## Table of mean nearest-neighbour distance and density for crystals of three elements

Listed here are 10 crystals of three elements with their mean nearest-neighbour distance and density, as calculated with SevenNet-0 in SevenNet.

```
crystal          structure  mean nearest-neighbour distance (Å)  density (g/cm³)
Cu5AuSn2              Amm2                                2.675            10.16
BaBiO3    cubic perovskite                                2.398             7.54
Mn2AsP              Pmc2_1                                2.322             6.88
Na2IrO3               C2/m                                2.145             6.72
TaAlSe4             I4_1md                                2.521             6.07
Mg2Ni3P               R-3m                                2.424             5.48
RbPbI3    cubic perovskite                                3.454             4.31
Sr2SO                 R-3m                                2.776             4.09
LiCrO2                C2/m                                2.066             4.09
Al4GaAs5              Imm2                                2.477             3.89
```

I find no clear connection between density and mean nearest-neighbour distance among these crystals.